The table below lists the formation energy, density of states near the Fermi level and mean nearest-neighbour distance of 8 crystals that contain nitrogen, all calculated with BLYP in VASP.

| crystal | structure | formation energy (eV/atom) | DOS within 0.2 eV of the Fermi level (states/eV per atom) | mean nearest-neighbour distance (Å) |
|---|---|---|---|---|
| Hf3TiN4 | Pmmm | −1.67 | 0.4 | 2.251 |
| Hf2AlN | R-3m | −1.00 | 0.4 | 2.449 |
| Al2PN | R-3m | −0.43 | 0.2 | 2.267 |
| NiSnN2 | P3m1 | 0.53 | 0.6 | 2.055 |
| V4N | Pm-3m | −0.42 | 1.4 | 2.152 |
| Ti2NbN3 | P-3m1 | −1.43 | 0.5 | 2.164 |
| HfW2N | Cmmm | −0.31 | 0.7 | 2.189 |
| Hf3NbN4 | Pmmm | −1.49 | 0.3 | 2.253 |

V4N has the highest density of states near the Fermi level in the table, 1.4 states/eV per atom, while Al2PN has the lowest, 0.2 states/eV per atom. Where the mean nearest-neighbour distance is larger, the density of states near the Fermi level tends to be lower. The trend does not hold for Hf2AlN and Hf3NbN4. The mean nearest-neighbour distance of Hf2AlN (2.449 Å) exceeds that of Hf3NbN4 (2.253 Å), while the density of states near the Fermi level of Hf2AlN (0.4 states/eV per atom) is higher than the 0.3 states/eV per atom of Hf3NbN4. With a mean nearest-neighbour distance of 2.152 Å against 2.164 Å, V4N and Ti2NbN3 look alike, yet their densities of states near the Fermi level differ clearly: 1.4 states/eV per atom for V4N, 0.5 states/eV per atom for Ti2NbN3.